### Calculation record: lattice parameter a and lattice parameter b of crystals of space group Imma that contain oxygen

Listed below are 6 crystals of space group Imma that contain oxygen with their lattice parameter a and lattice parameter b, calculated in VASP 6.6.1 at the LAK level.

\begin{tabular}{lrr}
\hline
crystal & a (Å) & b (Å) \\
\hline
NaMnFeO4 & 5.928 & 6.12 \\
SrPbO3 & 5.988 & 8.48 \\
BaPbO3 & 6.115 & 8.64 \\
LaAlO3 & 5.396 & 7.62 \\
SrHfO3 & 5.809 & 8.17 \\
SrSnO3 & 5.748 & 8.10 \\
\hline
\end{tabular}

The lattice parameter b and the lattice parameter a tend to rise together: where the lattice parameter b is larger, the lattice parameter a is mostly larger as well. The tendency does not hold for SrSnO3 compared with NaMnFeO4. Although the lattice parameter b of SrSnO3 is larger, at 8.10 Å against 6.12 Å, its lattice parameter a of 5.748 Å is smaller than the 5.928 Å of NaMnFeO4. The lattice parameter a is largest for BaPbO3, at 6.115 Å, and smallest for LaAlO3, at 5.396 Å.